Using UPET 0.3.1 at the PET-MAD-S 1.6 level, we obtained the minimum optical phonon frequency, elastic constant C13 and elastic constant C12 of 14 crystals that contain arsenic, as listed below.

<table>
<tr><th>crystal</th><th>min. optical phonon at Γ (cm⁻¹)</th><th>C13 (GPa)</th><th>C12 (GPa)</th></tr>
<tr><td>Mg6As3P (R-3m)</td><td>-40</td><td>27.9</td><td>30.18</td></tr>
<tr><td>Ga8Sb3As2P3 (P3m1)</td><td>28</td><td>27.0</td><td>39.57</td></tr>
<tr><td>In5As2P3 (R3m)</td><td>34</td><td>36.1</td><td>42.87</td></tr>
<tr><td>In5As4P (I-4m2)</td><td>43</td><td>46.8</td><td>28.00</td></tr>
<tr><td>Al3Sb2As (P3m1)</td><td>49</td><td>28.8</td><td>35.09</td></tr>
<tr><td>Ga2InB2As5 (I-4m2)</td><td>60</td><td>53.3</td><td>33.96</td></tr>
<tr><td>Al2Ga2B3As7 (I-4m2)</td><td>60</td><td>54.0</td><td>26.96</td></tr>
<tr><td>MgSn2As2 (R-3m)</td><td>63</td><td>26.9</td><td>28.44</td></tr>
<tr><td>GaB2SbAs2 (P3m1)</td><td>68</td><td>38.9</td><td>45.83</td></tr>
<tr><td>CaAs2C (R-3m)</td><td>81</td><td>29.2</td><td>23.77</td></tr>
<tr><td>TaMo3As4 (P-6m2)</td><td>95</td><td>109.5</td><td>85.51</td></tr>
<tr><td>Al2BAs2P (I-4m2)</td><td>123</td><td>56.8</td><td>26.18</td></tr>
<tr><td>BSi2As (I-42d)</td><td>156</td><td>71.0</td><td>65.89</td></tr>
<tr><td>B3AsPN (P3m1)</td><td>161</td><td>66.6</td><td>178.29</td></tr>
</table>

With few exceptions, the elastic constant C13 is higher where the minimum optical phonon frequency is higher. For MgSn2As2 and In5As2P3, the trend does not hold: the minimum optical phonon frequency is 63 cm⁻¹ for MgSn2As2 and 34 cm⁻¹ for In5As2P3, whereas the elastic constant C13 is 26.9 GPa and 36.1 GPa, respectively, so the elastic constant C13 of MgSn2As2 is lower. Likewise, CaAs2C shows a higher minimum optical phonon frequency than Ga2InB2As5 (81 cm⁻¹ and 60 cm⁻¹, respectively) but an elastic constant C13 that is lower (29.2 GPa against 53.3 GPa).

Where a frequency in the table is negative, it represents an imaginary mode, and the structure cannot be regarded as stable in this form.